For 13 point defects in crystals that contain sulfur, the maximum gap near the Fermi level and distance to the site's neighbours were calculated with PBEsol in SIESTA and collected in the table below.

| crystal | crystal structure | defect | max. gap near the Fermi level (eV) | mean distance to neighbours (Å) |
|---|---|---|---|---|
| Pt3Se4S2 | – | Te-doped, sheet, cell of 27 atoms | 1.2 | 2.668 |
| Zn2TeS | P3m1 | 6.25% Al | 0.7 | 2.631 |
| Zn2SeS | P-4m2 | 6.25% Al, +0.5% biaxial strain in the (001) plane | 1.6 | 2.388 |
| GaCuHg2S4 | I-4 | 10% Ag | 0.2 | 2.503 |
| CdS | zinc blende | I-doped, cell of 32 atoms | 1.1 | 2.983 |
| TiSn4S10 | – | 5% Cl, sheet | 0.7 | 2.683 |
| ZnS | zinc blende | 12.5% Ag | 1.8 | 2.425 |
| CdPbS2 | Pmn2_1 | 25% Bi | 0.7 | 2.890 |
| ZnHgS2 | Cm | 11.1% Al | 0.8 | 2.304 |
| Cu2ZnSnS4 | I-4 | Ti-doped, cell of 40 atoms | 0.6 | 2.298 |
| GeSb2Te2S2 | – | 12.5% Sn, sheet | 0.2 | 2.776 |
| MgIn2S4 | I4_1/amd | Si-doped, cell of 28 atoms | 1.1 | 2.416 |
| TaCu3S4 | P-43m | 16.7% Zn | 1.9 | 2.401 |

The distance to the site's neighbours ranged from 2.298 Å for Ti-doped Cu2ZnSnS4 to 2.983 Å for I-doped CdS. In these data, the maximum gap near the Fermi level did not follow the distance to the site's neighbours in any recognisable way. For Si-doped MgIn2S4 the distance to the site's neighbours came to 2.416 Å and for TaCu3S4 with 16.7% Zn to 2.401 Å, almost the same, yet the maximum gap near the Fermi level was 1.1 eV for Si-doped MgIn2S4 and 1.9 eV for TaCu3S4 with 16.7% Zn.